Calculated values of Young's modulus and mean nearest-neighbour distance for crystals of two elements

For 10 crystals of two elements, the table gives the Young's modulus and mean nearest-neighbour distance as we calculate them with EAM, using LAMMPS 22 Jul 2025. The column of mean atomic masses needs no calculation, since the formula fixes it.

| crystal | Young's modulus (GPa) | mean nearest-neighbour distance (Å) | mean atomic mass (u) |
|---|---|---|---|
| Fe4Ni (Fmmm) | 148.2 | 2.4372 | 56.4 |
| FeNi7 (Cmmm) | 203.8 | 2.4912 | 58.3 |
| Co5Pd (P-6m2) | 157.2 | 2.5062 | 66.8 |
| Fe4Pd3 (R-3m) | 134.7 | 2.5901 | 77.5 |
| AlMo3 (Immm) | 203.3 | 2.7213 | 78.7 |
| CuAg (P3m1) | 124.8 | 2.6088 | 85.7 |
| FePd3 (Cmmm) | 156.5 | 2.7033 | 93.8 |
| AlPd7 (I4/mmm) | 124.1 | 2.7504 | 96.5 |
| Ag3Pd (Cu3Au type) | 99.2 | 2.8485 | 107.5 |
| CuAu3 (Cu3Au type) | 105.0 | 2.7868 | 163.6 |

The Young's modulus is highest for FeNi7, at 203.8 GPa, and lowest for Ag3Pd, at 99.2 GPa. In most cases, a higher mean atomic mass goes with a lower Young's modulus.

AlMo3 and Fe4Ni go against this tendency: AlMo3 has the higher mean atomic mass (78.7 u against 56.4 u), yet its Young's modulus is higher, 203.3 GPa against 148.2 GPa. We find nearly the same mean atomic mass for Fe4Pd3 and AlMo3, 77.5 u and 78.7 u, while their values of Young's modulus, 134.7 GPa and 203.3 GPa, differ clearly.